### Table of Young's modulus and density of states near the Fermi level for crystals of space group P4/mmm that contain silicon

I ran PBEsol calculations in VASP 6.6.1 for 19 crystals of space group P4/mmm that contain silicon, and the table gives the Young's modulus and density of states near the Fermi level that came out of them.

| crystal | Young's modulus (GPa) | DOS within 0.2 eV of the Fermi level (states/eV per atom) |
|---|---|---|
| ZrSiC2 | 329.37 | 0.21 |
| CoNiSi4 | 216.20 | 0.18 |
| CoIrSi4 | 156.12 | 0.34 |
| NbWSi4 | 400.40 | 0.24 |
| ZrVSi2 | 99.13 | 0.76 |
| NiRu2Si2Ge | 223.93 | 0.35 |
| WSiGe | 407.80 | 0.19 |
| ZrSiCN | 380.42 | 0.17 |
| PdMoSi2 | 101.51 | 0.55 |
| VWSi4 | 411.40 | 0.31 |
| TaWSi2Ge2 | 367.83 | 0.24 |
| TiTaSi2 | 133.75 | 0.59 |
| TaNbSi2 | 174.51 | 0.63 |
| NbMoSi4 | 380.27 | 0.24 |
| Co2RuSi3 | 222.73 | 0.52 |
| VWSi2Ge2 | 362.26 | 0.32 |
| TiNiSi4 | 241.90 | 0.35 |
| TiSiCN | 365.54 | 0.33 |
| FeNiSi4 | 176.20 | 0.43 |

The highest Young's modulus in the table belongs to VWSi4, at 411.40 GPa, and the lowest to ZrVSi2, at 99.13 GPa. As a tendency, the Young's modulus falls as the density of states near the Fermi level rises in this table. The tendency does not hold for VWSi4 and CoNiSi4. The density of states near the Fermi level of VWSi4 is 0.31 states/eV per atom and that of CoNiSi4 is 0.18 states/eV per atom, but the Young's modulus of VWSi4, 411.40 GPa, is higher than the 216.20 GPa of CoNiSi4.